Minimum optical phonon frequency and formation energy of crystals that contain tin

Here we report the minimum optical phonon frequency and formation energy for 9 crystals that contain tin, all calculated with PET-MAD-S 1.6 using UPET.

| crystal | structure | min. optical phonon at Γ (cm⁻¹) | formation energy (eV/atom) |
|---|---|---|---|
| Si6GeSn | R3m | 99.8 | 0.074 |
| CuAuSn2 | P-3m1 | 69.5 | -0.070 |
| MgSn2P2 | R-3m | 68.3 | -0.265 |
| Ag3Pd3Sn2 | Pmm2 | 62.1 | -0.210 |
| PtSnSe4 | Imma | 61.2 | -0.435 |
| ZrSi8SnC10 | R3m | 27.0 | -0.093 |
| YCdSn2 | Amm2 | -25.2 | -0.344 |
| MgSn4Te4Se | I4mm | -69.6 | -0.431 |
| Sn4PbS5 | I4/mmm | -99.8 | -0.479 |

In most cases, a crystal whose minimum optical phonon frequency is higher also has a higher formation energy. MgSn2P2 breaks the pattern relative to ZrSi8SnC10. Its minimum optical phonon frequency is higher (68.3 cm⁻¹ against 27.0 cm⁻¹), while its formation energy is lower (-0.265 eV/atom against -0.093 eV/atom). Ag3Pd3Sn2 and PtSnSe4 match closely in minimum optical phonon frequency (62.1 cm⁻¹ against 61.2 cm⁻¹) and still differ clearly in formation energy (-0.210 eV/atom against -0.435 eV/atom). In the table of phonon frequencies, the minus sign denotes an imaginary frequency. A structure with an imaginary frequency is not stable as it stands.